## Computed maximum shift of a host atom, gap between filled and empty levels and defect formation energy in oxygen interstitials

The following 9 oxygen interstitials are listed with their maximum shift of a host atom, gap between filled and empty levels and defect formation energy, as calculated with PBEsol in the program VASP.

```
crystal     crystal structure                                                                      defect  max. shift of a host atom (Å)  gap between filled and empty levels (eV)  defect formation energy (eV)
MgHfO3                    R3c                                            O interstitial, cell of 41 atoms                          0.631                                      4.10                         1.387
Si2GeN4                P2_1/m                                            O interstitial, cell of 29 atoms                          0.163                                      3.44                         1.219
MgS                  wurtzite  O interstitial, +1.6% biaxial strain in the (0001) plane, cell of 37 atoms                          0.666                                      2.78                        -0.865
CsBr                rock salt                                            O interstitial, cell of 33 atoms                          0.451                                      2.68                         0.940
YNbGe2O8                  I-4                                            O interstitial, cell of 25 atoms                          0.537                                      2.63                         1.564
Ga3AlN4                    Pm                                            O interstitial, cell of 33 atoms                          0.615                                      2.39                         1.053
Ta2NbSbO10                 Cm                                            O interstitial, cell of 29 atoms                          0.659                                      2.27                         0.448
BaNaZrNbO6              F-43m                                            O interstitial, cell of 31 atoms                          0.631                                      0.67                         2.876
AlGaCu2O4               P-3m1                                            O interstitial, cell of 33 atoms                          0.182                                      0.00                         0.272
```

There is no obvious connection here between the defect formation energy and the maximum shift of a host atom. The maximum shift of a host atom ranges from 0.163 Å for the O interstitial in Si2GeN4 to 0.666 Å for the O interstitial in MgS.

All defects considered are neutral. Their energies refer to atoms exchanged with the pure elements.